# Calculated volume per atom and formation energy for crystals that contain oxygen

We used SevenNet 0.13.0 with SevenNet-0 to calculate the volume per atom and formation energy of 18 crystals that contain oxygen, and the table summarizes what came out. The column of mean atomic masses is derived from the formulas, not from the calculations.

```
crystal         structure  volume per atom (Å³)  formation energy (eV/atom)  mean atomic mass (u)
HfSi2GeO8             P-1                  9.52                       -2.52                  36.3
Li4TeO5               P-1                  9.59                       -1.78                  23.5
ZnCuO2             P4/mmm                  9.85                       -0.88                  40.2
MgTi2O4            I4/mmm                 10.56                       -2.24                  26.3
SrSc2ZrO6             R32                 12.98                       -3.25                  36.5
ZrTiO4              I-4m2                 13.36                       -3.19                  33.8
Zr2HfTiO8            C222                 13.96                       -3.33                  44.7
MgSn2O4              Imma                 14.16                       -1.77                  46.5
Ti4Pb2ClO9F            Cm                 14.17                       -2.61                  47.3
Ba3ZrTiSnO9          Amm2                 14.41                       -2.88                  54.3
Nb2O5                P2/m                 14.44                       -2.55                  38.0
Ba3HfSn2O9         P4/mmm                 14.74                       -2.63                  64.8
Sr5Sb3O12             P-1                 14.74                       -2.27                  49.8
Ba3TaSn2O9         P4/mmm                 14.82                       -2.49                  65.0
Ba2TaSbO6          P4/mmm                 15.38                       -2.51                  67.3
TaSeO                Cmmm                 16.54                       -1.58                  92.0
ScBi3Se2O4           Amm2                 18.21                       -1.48                  89.4
KAgO         half-Heusler                 19.40                       -0.39                  54.3
```

The largest volume per atom in the table belongs to KAgO, at 19.40 Å³, while HfSi2GeO8 has the smallest, at 9.52 Å³. As a rule, though not in every case, the crystals with a higher mean atomic mass are also those with a larger volume per atom. ZnCuO2 and ZrTiO4 go against this tendency: with a mean atomic mass of 40.2 u, ZnCuO2 exceeds ZrTiO4 (33.8 u) in this respect, yet its volume per atom, 9.85 Å³, is smaller than that of ZrTiO4, 13.36 Å³.